Computed ionisation energy and electron affinity of sheets that contain magnesium

The ionisation energy and electron affinity shown here for 6 sheets that contain magnesium were obtained by calculation, with PBEsol+D3(BJ) as the method and GPAW as the program. The geometry of each crystal comes from an earlier relaxation with PBE+D3(BJ).

| crystal | form | ionisation energy (eV) | electron affinity (eV) |
|---|---|---|---|
| MgHgI4 | 2 layers | 6.161 | 4.4 |
| MgGeBr6 | single layer | 6.932 | 5.4 |
| MgZnBr4 | 2 layers | 7.119 | 3.7 |
| MgCdCl4 | 2 layers | 7.878 | 3.9 |
| MgZnCl4 | single layer | 8.056 | 3.3 |
| Mg2BrCl3 | 2 layers | 8.143 | 2.7 |

On the whole, crystals with a larger electron affinity have a lower ionisation energy, though there are exceptions. The tendency does not always hold. For MgGeBr6 the electron affinity is 5.4 eV, for MgHgI4 it is 4.4 eV. The ionisation energy of MgGeBr6 is 6.932 eV, which is higher than the 6.161 eV of MgHgI4.